# Crystals that contain sulfur compared by volume per atom and density

We calculated the volume per atom and density of 9 crystals that contain sulfur with PBE, running the calculations in the unnamed plane-wave code. The table gathers the results. Note the difference in origin: the mean atomic mass follows from the formula, not from the calculations.

| crystal | structure | volume per atom (Å³) | density (g/cm³) | mean atomic mass (u) |
|---|---|---|---|---|
| Mg3S2O | P4/mmm | 21.92 | 1.93 | 25.51 |
| MgCdS4 | P6/mmm | 24.23 | 3.03 | 44.16 |
| MgZn5S6 | P3m1 | 20.64 | 3.64 | 45.30 |
| Zn2S | P-62m | 17.67 | 5.10 | 54.27 |
| RuS2 | fluorite | 15.71 | 5.82 | 55.06 |
| CdS2 | C2/m | 23.62 | 4.14 | 58.84 |
| CdS | I-4m2 | 24.64 | 4.87 | 72.23 |
| CsTaS2 | P-6m2 | 22.47 | 6.98 | 94.50 |
| Sn2TeS | P6_3/mmc | 29.22 | 5.64 | 99.27 |

As a rough rule, crystals with a higher density also tend to have a higher mean atomic mass. Zn2S and CdS2 run against this tendency. Zn2S has the higher density of the two (5.10 g/cm³ and 4.14 g/cm³), while its mean atomic mass is lower (54.27 u and 58.84 u). Why is CdS2 less dense than Zn2S when its atoms are heavier? The answer is space: each atom in CdS2 occupies 23.62 Å³, while in Zn2S it occupies 17.67 Å³. Judging by density alone, you might expect the trend to hold for RuS2 and CdS, since RuS2 has the higher density (5.82 g/cm³ against 4.87 g/cm³). It does not hold here either: the mean atomic mass of RuS2, 55.06 u, is lower than the 72.23 u found for CdS. The atoms of CdS take up more room than those of RuS2, at 24.64 Å³ against 15.71 Å³. That is why CdS is less dense, even though its atoms are heavier.